# Calculated minimum optical phonon frequency and maximum zone-centre phonon frequency without LO shift for crystals that contain sulfur

All 15 crystals that contain sulfur in the table were run through the unnamed code with r2SCAN to obtain their minimum optical phonon frequency and maximum zone-centre phonon frequency without LO shift.

```
crystal	structure	min. optical phonon at Γ (cm⁻¹)	max. phonon at Γ, no LO shift (cm⁻¹)
CdHg2SeS2	Cmc2_1	23.04	278.09
Nb4Se3S	P-6m2	93.94	369.95
Ca2SeS	P-6m2	102.98	230.96
Cd2SeS	R3m	27.99	288.17
La4Se3S	Pm-3m	71.68	210.79
CuInS2	P3m1	43.39	338.68
GaInCu2S4	I-4	75.90	341.03
PtS	P4_2/mmc	108.80	473.67
MgCd5S6	Cm	43.77	336.26
Al2Au2SeS3	C2	37.73	418.19
Cd5Se2S3	R3m	25.04	290.84
NbPS4	I-4	110.75	441.73
WS3	P6/mmm	-136.73	461.53
VS2	rutile	52.06	425.52
ScPSe2S2	C2	62.72	569.13
```

NbPS4 has the highest minimum optical phonon frequency of the set, 110.75 cm⁻¹, while the lowest minimum optical phonon frequency is that of WS3, -136.73 cm⁻¹. Plotted against each other, maximum zone-centre phonon frequency without LO shift and minimum optical phonon frequency scatter without a clear trend in this set. Imaginary frequencies are written as negative numbers in the phonon table. Any one of them shows that the structure is unstable in this form.